### Table of densities of states near the Fermi level for crystals of space group R3m that contain carbon

We calculated the densities of states near the Fermi level of 7 crystals of space group R3m that contain carbon. The method was RPBE, and the program was Quantum ESPRESSO 7.5. The results are in the table. A prior relaxation with PBE supplied the crystal structures. We did not calculate the mean atomic mass. We read it off the chemical formula.

| crystal | DOS within 0.2 eV of the Fermi level (states/eV per atom) | mean atomic mass (u) |
|---|---|---|
| VWAsC | 0.6 | 80.43 |
| VWCN | 0.5 | 65.20 |
| VWCO | 0.5 | 65.70 |
| TiNbCN | 0.4 | 41.70 |
| Si2GeC | 0.1 | 35.20 |
| VWPC | 0.5 | 69.44 |
| HfTiCN | 0.3 | 63.09 |

Mean atomic mass and density of states near the Fermi level tended to rise together. A higher mean atomic mass usually came with a higher density of states near the Fermi level. Compare HfTiCN with TiNbCN. The mean atomic mass of HfTiCN was 63.09 u, that of TiNbCN was 41.70 u. The density of states near the Fermi level came to 0.3 states/eV per atom and 0.4 states/eV per atom. So the density of states near the Fermi level of HfTiCN was lower, against the tendency. The mean density of states near the Fermi level was 0.5 states/eV per atom for the 4 crystals that contain vanadium. It was 0.3 states/eV per atom for all other crystals. The density of states near the Fermi level was highest for VWAsC (0.6 states/eV per atom) and lowest for Si2GeC (0.1 states/eV per atom).

The results did not tell us which crystals can be made. Some of them exist only on paper.